**Calculated transverse speed of sound and shear modulus of crystals of four elements**

We calculated the transverse speed of sound and shear modulus of 10 crystals of four elements with SevenNet-l3i5+D3(BJ). The runs were done in SevenNet 0.13.0. The table shows the results.

```json
[
  {"crystal": "ScAlGa2O6", "structure": "R3", "transverse speed of sound (km/s)": 4.18, "shear modulus (GPa)": 89.51},
  {"crystal": "LaLuAl2O6", "structure": "P4/mmm", "transverse speed of sound (km/s)": 3.94, "shear modulus (GPa)": 115.80},
  {"crystal": "Ca8Bi3AsO2", "structure": "Amm2", "transverse speed of sound (km/s)": 1.80, "shear modulus (GPa)": 16.01},
  {"crystal": "HfIn2SiO7", "structure": "Cm", "transverse speed of sound (km/s)": 2.56, "shear modulus (GPa)": 39.64},
  {"crystal": "Hf2SiSnO8", "structure": "P-1", "transverse speed of sound (km/s)": 3.67, "shear modulus (GPa)": 104.91},
  {"crystal": "Hf2SiSnO8", "structure": "Pc", "transverse speed of sound (km/s)": 3.52, "shear modulus (GPa)": 96.30},
  {"crystal": "LuAlGa2S6", "structure": "R3", "transverse speed of sound (km/s)": 2.43, "shear modulus (GPa)": 27.48},
  {"crystal": "Mg4ZnCdTe6", "structure": "Cm", "transverse speed of sound (km/s)": 1.62, "shear modulus (GPa)": 11.56},
  {"crystal": "Na2NbBiO6", "structure": "R3", "transverse speed of sound (km/s)": 3.07, "shear modulus (GPa)": 54.68},
  {"crystal": "Ba2SrZr3O9", "structure": "P4/mmm", "transverse speed of sound (km/s)": 3.93, "shear modulus (GPa)": 89.15}
]
```

The transverse speed of sound is highest for ScAlGa2O6 (4.18 km/s) and lowest for Mg4ZnCdTe6 (1.62 km/s). The shear modulus and the transverse speed of sound tend to rise together. A higher shear modulus mostly goes with a higher transverse speed of sound. Compare Hf2SiSnO8 (P-1) and ScAlGa2O6. Hf2SiSnO8 (P-1) has a higher shear modulus, 104.91 GPa against 89.51 GPa. Yet its transverse speed of sound is lower, 3.67 km/s against 4.18 km/s.